For each of 8 crystals of three elements, the minimum direct gap and formation energy were calculated with MS2 using VASP 6.6.1 and are given in the table below.

```
crystal         structure  minimum direct gap (eV)  formation energy (eV/atom)
LaScO3               R-3c                    4.555                     -3.7199
PbTiO3   cubic perovskite                    1.875                     -2.4783
TiSnO3               Amm2                    1.802                     -2.4178
TiGeO3               Amm2                    2.422                     -2.3131
GeSnO4               Cmmm                    1.299                     -1.8300
ScInN2               Pmmn                    2.244                     -0.9214
In4AsP3             P-43m                    0.728                     -0.2140
CaAs2C               R-3m                    0.921                      0.2712
```

The extremes of formation energy are 0.2712 eV/atom for CaAs2C and -3.7199 eV/atom for LaScO3. Sorting by formation energy shows a tendency: a higher formation energy is usually paired with a smaller minimum direct gap. TiGeO3 departs from the tendency relative to PbTiO3: a higher formation energy (-2.3131 eV/atom against -2.4783 eV/atom) with a larger minimum direct gap (2.422 eV against 1.875 eV). Averaged over the 5 crystals that contain oxygen, the formation energy is -2.5518 eV/atom. Over the remaining crystals it is -0.2881 eV/atom.